Below are the elastic constant C33, formation energy and elastic constant C12 of 11 crystals of space group R-3. None of these numbers are measured. They come from MACE-MPA-0 calculations done in MACE. The mean atomic mass column comes from the chemical formula alone, not from the calculations.

| crystal | C33 (GPa) | mean atomic mass (u) | formation energy (eV/atom) | C12 (GPa) |
|---|---|---|---|---|
| AlGaSe3 | 57 | 66.72 | −0.58 | 73 |
| Li2NbOsS6 | 101 | 48.94 | −0.57 | 33 |
| LaScB2Se6 | 65 | 67.93 | −0.88 | 46 |
| CaSnO3 | 168 | 41.36 | −2.42 | 112 |
| NbRu3O8 | 282 | 43.68 | −1.43 | 175 |
| HfZnO3 | 212 | 58.37 | −2.76 | 148 |
| Ni6Pd | 361 | 65.51 | 0.03 | 148 |
| TlCuC2O6 | 75 | 38.79 | −1.19 | 101 |
| Mn5CuSe6 | 94 | 67.67 | −0.37 | 48 |
| MgTiB2O6 | 221 | 18.98 | −2.84 | 103 |
| Ba2SrRuS6 | 52 | 65.57 | −1.12 | 51 |

If you compare elastic constants C12 and elastic constants C33, the crystals with the higher elastic constants C12 mostly also have the higher elastic constants C33. An example that does not fit is AlGaSe3 against Li2NbOsS6: 73 GPa against 33 GPa in elastic constant C12, but 57 GPa against 101 GPa in elastic constant C33, so the elastic constant C33 of AlGaSe3 is lower. If you take only the 3 crystals that contain selenium, their mean elastic constant C33 is 72 GPa. For the others it is 184 GPa. At the top end of the elastic constant C33 column sits Ni6Pd with 361 GPa. At the bottom end sits Ba2SrRuS6 with 52 GPa.